The table covers 10 point defects in crystals that contain bismuth. Its columns give the maximum gap near the Fermi level and maximum shift of a host atom, as calculated with rVV10 in the unnamed code.

| crystal | crystal structure | defect | max. gap near the Fermi level (eV) | max. shift of a host atom (Å) |
|---|---|---|---|---|
| GeBi4Te7 | P-3m1 | Te-on-Bi antisite (site 1 of 2), cell of 36 atoms | 0.35 | 0.07 |
| GeBi3SbSe7 | P3m1 | Sb-on-Se antisite (site 5 of 7), cell of 36 atoms | 0.22 | 0.08 |
| GeBi2Sb2Te7 | P3m1 | Ge-on-Bi antisite (site 1 of 2), cell of 36 atoms | 0.23 | 0.15 |
| SnBiSbTe4 | R-3m | Sn vacancy, cell of 41 atoms | 0.37 | 0.17 |
| PbBi2Te4 | R-3m | Pb vacancy, cell of 27 atoms | 0.70 | 0.29 |
| Bi2Sb2Te5S | Cm | Sb interstitial, cell of 31 atoms | 0.34 | 0.42 |
| GeBi2Te4 | R-3m | Te vacancy (3-fold site), cell of 27 atoms | 0.41 | 0.42 |
| GeBiSb3Te7 | P3m1 | Te vacancy (site 5 of 7), cell of 35 atoms | 0.30 | 0.66 |
| GeBi2Sb2S7 | P3m1 | H interstitial, cell of 37 atoms | 0.32 | 0.75 |
| BiCl | C2/m | Bi vacancy (3-fold site), cell of 23 atoms | 0.34 | 1.53 |

Of the crystals in the table, the Bi vacancy in BiCl has the largest maximum shift of a host atom, at 1.53 Å. The Te-on-Bi antisite in GeBi4Te7 has the smallest, at 0.07 Å. In this table, the maximum gap near the Fermi level and the maximum shift of a host atom show no clear relation. The mean maximum shift of a host atom is 0.31 Å for the 7 crystals that contain tellurium. It is 0.79 Å for the rest.